## Calculated longitudinal speed of sound, effective electron mass and bulk modulus for crystals that contain potassium

This entry covers 10 crystals that contain potassium. Their longitudinal speed of sound, effective electron mass and bulk modulus come from r2SCAN calculations run in VASP.

\begin{tabular}{lrrr}
\hline
crystal & longitudinal speed of sound (km/s) & electron mass (mₑ) & bulk modulus (GPa) \\
\hline
K4CdP2 (R-3m) & 3.7 & 0.289 & 17.88 \\
K2Se (antifluorite) & 3.6 & 0.339 & 17.72 \\
KSnAs (P6\_3mc) & 3.6 & 0.112 & 28.93 \\
KPbCl3 (cubic perovskite) & 3.4 & 0.281 & 24.61 \\
KLaZr2O6 (P4/mmm) & 7.3 & 0.600 & 169.23 \\
KTaO3 (R-3) & 4.8 & 2.846 & 84.42 \\
KMgBi (P4/nmm) & 3.0 & 0.098 & 22.25 \\
K2S (antifluorite) & 4.3 & 0.375 & 20.15 \\
KTaO3 (cubic perovskite) & 7.5 & 0.418 & 210.39 \\
K2GeSnSb2 (P3m1) & 3.4 & 0.199 & 25.97 \\
\hline
\end{tabular}

KTaO3 (R-3) has the largest effective electron mass in the table, at 2.846 mₑ, and KMgBi the smallest, at 0.098 mₑ. A larger effective electron mass tends to come with a higher longitudinal speed of sound in this table. KPbCl3 does not fit this tendency. Its effective electron mass is larger than that of KSnAs (0.281 mₑ against 0.112 mₑ), yet its longitudinal speed of sound is lower (3.4 km/s against 3.6 km/s). The same break in the trend shows up for KTaO3 (R-3) and KTaO3 (cubic perovskite). Although KTaO3 (R-3) has the larger effective electron mass of the two (2.846 mₑ versus 0.418 mₑ), its longitudinal speed of sound (4.8 km/s) is lower than that of KTaO3 (cubic perovskite) (7.5 km/s).